The calculated formation energy and minimum direct gap of a set of crystals that contain oxygen

The table brings together 13 crystals that contain oxygen and their formation energy and minimum direct gap, every figure the result of a calculation with r2SCAN, run in the unnamed plane-wave code.

```
crystal,structure,formation energy (eV/atom),minimum direct gap (eV)
ThSiO4,I4_1/amd,-3.63,5.685
Ca2SiO4,P2_1/c,-3.32,5.462
LaLuAl2O6,R32,-3.56,5.457
YScO3,Cm,-3.73,4.387
BaSrZr2O6,I-42m,-3.58,4.075
MgSc2HfO6,P-3m1,-3.43,3.923
ZrTiO4,Pnc2,-3.51,3.599
K2TaSbO6,Fm-3m,-2.34,3.397
YTaO4,P-4m2,-3.33,3.312
MgSiSnO5,Amm2,-2.36,3.290
In2SiGeO7,Cm,-2.17,3.195
Ba2LiReO6,Fm-3m,-2.59,2.353
ZrHfSn2O6,P4/mmm,-2.50,2.115
```

As a loose trend, the minimum direct gap is smaller in those crystals whose formation energy is higher. The trend is not without exceptions. The formation energy of Ca2SiO4 is higher than that of BaSrZr2O6, -3.32 eV/atom compared with -3.58 eV/atom, but the minimum direct gap of Ca2SiO4 is larger: 5.462 eV against 4.075 eV. The same thing happens with K2TaSbO6 and Ba2LiReO6, whose formation energies are -2.34 eV/atom and -2.59 eV/atom respectively. Despite the higher formation energy, K2TaSbO6 ends up with a minimum direct gap of 3.397 eV, which is larger than the 2.353 eV of Ba2LiReO6. In2SiGeO7 has the highest formation energy in the table, -2.17 eV/atom, and YScO3 the lowest formation energy, -3.73 eV/atom.